## Poisson's ratio, longitudinal speed of sound, elastic constant C12 and lattice thermal conductivity at 300 K of crystals that contain bismuth

The table lists Poisson's ratio, longitudinal speed of sound, elastic constant C12 and lattice thermal conductivity at 300 K for 9 crystals that contain bismuth. All values were calculated with PET-OMat-S in UPET 0.3.1.

```
crystal,Poisson's ratio,longitudinal speed of sound (km/s),C12 (GPa),lattice thermal conductivity at 300 K (W/(m K))
NaLi2LaBi2 (P-3m1),0.1889,3.27,13.80,2.2
AlGaBi2 (R3m),0.2599,3.18,22.58,10.9
SrMg2Bi2 (P-3m1),0.2342,3.23,18.40,3.4
InBi (zinc blende),0.3564,2.52,26.41,5.2
BaCaLi2Bi2 (P-3m1),0.1833,3.25,11.97,2.2
GaIn2Bi3 (I-4m2),0.3005,2.79,16.09,4.2
YNiBi (half-Heusler),0.2388,4.16,39.96,6.8
AlGaBi2 (I-42d),0.2534,3.16,25.84,12.6
RbBiSe2 (R-3m),0.2561,3.13,14.79,1.2
```

As a rule, the lattice thermal conductivity at 300 K is higher in crystals whose elastic constant C12 is higher. The tendency does not hold for every pair. For InBi, the elastic constant C12 is higher than for AlGaBi2 (R3m) (26.41 GPa and 22.58 GPa), but the lattice thermal conductivity at 300 K is lower (5.2 W/(m K) and 10.9 W/(m K)). The comparison of YNiBi with AlGaBi2 (I-42d) gives another exception. YNiBi reaches the higher elastic constant C12 of the two, with 39.96 GPa for YNiBi and 25.84 GPa for AlGaBi2 (I-42d). For lattice thermal conductivity at 300 K, the value of YNiBi is lower, with 6.8 W/(m K) for YNiBi and 12.6 W/(m K) for AlGaBi2 (I-42d). For AlGaBi2 (I-42d), the lattice thermal conductivity at 300 K is 12.6 W/(m K). No other crystal in the table reaches this value. At the other end, RbBiSe2 has the lowest lattice thermal conductivity at 300 K, 1.2 W/(m K).